# Band gap and lattice parameter a across crystals of space group F-43m that contain fluorine

For 11 crystals of space group F-43m that contain fluorine, the table gives the band gap and lattice parameter a as PBEsol calculations in VASP yield them. We derive the mean atomic mass from the formula rather than from the calculations.

| crystal | band gap (eV) | a (Å) | mean atomic mass (u) |
|---|---|---|---|
| CsRbInAgF6 | 1.7 | 8.957 | 55.5 |
| CsKPtF6 | 2.7 | 8.705 | 53.5 |
| CsRbNaScF6 | 7.1 | 8.691 | 40.0 |
| CsRbMnF6 | 2.5 | 8.691 | 43.0 |
| K2NaCoF6 | 0.0 | 8.680 | 27.4 |
| CsKMnF6 | 2.5 | 8.593 | 37.9 |
| TlAgGeF6 | 2.9 | 8.452 | 55.4 |
| KLiVF6 | 0.0 | 7.816 | 23.4 |
| InBSF4 | 0.0 | 7.032 | 33.4 |
| GaBSF4 | 0.0 | 6.976 | 26.9 |
| AlBSF4 | 0.0 | 6.857 | 20.8 |

CsRbInAgF6 has the largest lattice parameter a in the table, 8.957 Å, and AlBSF4 the smallest, 6.857 Å. The lattice parameter a and the mean atomic mass mostly rise together in this table. One exception involves CsRbNaScF6 and TlAgGeF6. Although CsRbNaScF6 has the larger lattice parameter a, with 8.691 Å against 8.452 Å, its mean atomic mass of 40.0 u is lower than that of TlAgGeF6, 55.4 u. The 3 crystals that contain sulfur have a mean lattice parameter a of 6.955 Å, the others one of 8.573 Å. Replacing one element by the next in its group raises the lattice parameter a each time: AlBSF4 6.857 Å, GaBSF4 6.976 Å, InBSF4 7.032 Å. For CsRbMnF6 the lattice parameter a is 8.691 Å and for K2NaCoF6 it is 8.680 Å, almost the same, but the mean atomic mass reaches 43.0 u and 27.4 u respectively.